### Change in volume per atom and distance to the site's neighbours across selenium-doped crystals that contain arsenic

For 12 selenium-doped crystals that contain arsenic, the change in volume per atom and distance to the site's neighbours given below were calculated at the PBEsol level using GPAW.

```
crystal     crystal structure                      defect  change in volume (%)  mean distance to neighbours (Å)
Ga4Sb3As                I-42m  Se-doped, cell of 32 atoms                   1.3                            2.589
B6As                     R-3m  Se-doped, cell of 28 atoms                   0.5                            1.995
In2AsP                   P3m1  Se-doped, cell of 36 atoms                   1.5                            2.740
Ga2SbAs                   R3m  Se-doped, cell of 28 atoms                   1.3                            2.614
K5AuAs2              P6_3/mmc  Se-doped, cell of 32 atoms                   1.1                            2.570
Al2SbAs                 P-4m2  Se-doped, cell of 32 atoms                   0.2                            2.588
AlInAs2                 P-4m2  Se-doped, cell of 32 atoms                   0.9                            2.644
In4SbAs3                P-43m  Se-doped, cell of 32 atoms                  -0.1                            2.735
Y2AsBr3                P4/mmm  Se-doped, cell of 24 atoms                  -0.1                            2.899
In5As3P2                  R3m  Se-doped, cell of 30 atoms                   1.6                            2.742
AlGa2As3                 P3m1  Se-doped, cell of 24 atoms                   1.1                            2.563
RbSn2AsBr2              P-6m2  Se-doped, cell of 24 atoms                  -1.1                            3.209
```

The largest distance to the site's neighbours in the table belongs to Se-doped RbSn2AsBr2 (3.209 Å). The smallest belongs to Se-doped B6As (1.995 Å). For these crystals, change in volume per atom and distance to the site's neighbours vary largely independently of one another.